Computed bulk modulus and estimated Vickers hardness of crystals that contain antimony

The data cover 8 crystals that contain antimony. For each one the table gives the bulk modulus and estimated Vickers hardness. We calculated them with PET-OMat-S, using UPET.

| crystal | structure | bulk modulus (GPa) | estimated Vickers hardness (GPa) |
|---|---|---|---|
| Al4SbAs2P | P-42m | 64.1 | 5.5 |
| Al6Sb4AsP | Pm | 55.2 | 4.7 |
| Al3In3Sb2AsP3 | Pmm2 | 54.6 | 4.3 |
| Al2Ga2Sb2AsP | Pm | 54.5 | 4.9 |
| Al2In2SbAs3 | Fmm2 | 52.3 | 4.3 |
| Ga4Sb3As | P-43m | 47.2 | 4.5 |
| Ga2In4Sb3As3 | Pmn2_1 | 44.3 | 3.6 |
| AlGaIn2Sb4 | Pm | 40.6 | 3.3 |

Al4SbAs2P has the highest bulk modulus in the table, 64.1 GPa. AlGaIn2Sb4 has the lowest bulk modulus, 40.6 GPa. The table shows a trend. Where the estimated Vickers hardness is higher, the bulk modulus is mostly higher.

Ga4Sb3As is an exception. Its estimated Vickers hardness is higher than that of Al3In3Sb2AsP3 (4.5 GPa against 4.3 GPa). Yet its bulk modulus is lower: 47.2 GPa against 54.6 GPa. Of the crystals listed, 4 contain phosphorus. On average their bulk modulus is 57.1 GPa. The other crystals average 46.1 GPa.